# Table of crystals that contain iridium with their computed formation energy and density of states near the Fermi level

Each row is one of 12 crystals that contain iridium, and the columns give the formation energy and density of states near the Fermi level. The numbers are calculated, using LDA as implemented in Quantum ESPRESSO 7.5.

```
crystal       structure  formation energy (eV/atom)  DOS within 0.2 eV of the Fermi level (states/eV per atom)
Cr3Fe3Ir2         P-6m2                      -0.142                                                       1.00
Nb3Ir             Pm-3n                      -0.419                                                       0.67
Mn3Cr3Ir2         P-6m2                      -0.089                                                       1.19
NiIr2Si6           Immm                      -0.539                                                       0.25
Al2Ir            P4/mmm                      -0.649                                                       0.32
IrSi               Pnma                      -0.727                                                       0.37
IrMo            WC type                      -0.216                                                       0.76
IrRu            WC type                      -0.024                                                       0.89
IrWS             Pmn2_1                       0.046                                                       0.98
NiIrSi     half-Heusler                      -0.014                                                       0.78
IrTe2         CdI2 type                      -0.189                                                       0.58
Pd3Ir             P-3m1                       0.079                                                       1.66
```

The formation energy and the density of states near the Fermi level mostly go up together here. Where the formation energy is higher, the density of states near the Fermi level is usually higher too. NiIrSi and Cr3Fe3Ir2 go against the trend. NiIrSi has the higher formation energy of the two (-0.014 eV/atom versus -0.142 eV/atom), but its density of states near the Fermi level of 0.78 states/eV per atom is lower than the 1.00 states/eV per atom we get for Cr3Fe3Ir2. If you scan the formation energy column, the top value belongs to Pd3Ir with 0.079 eV/atom and the bottom value to IrSi with -0.727 eV/atom.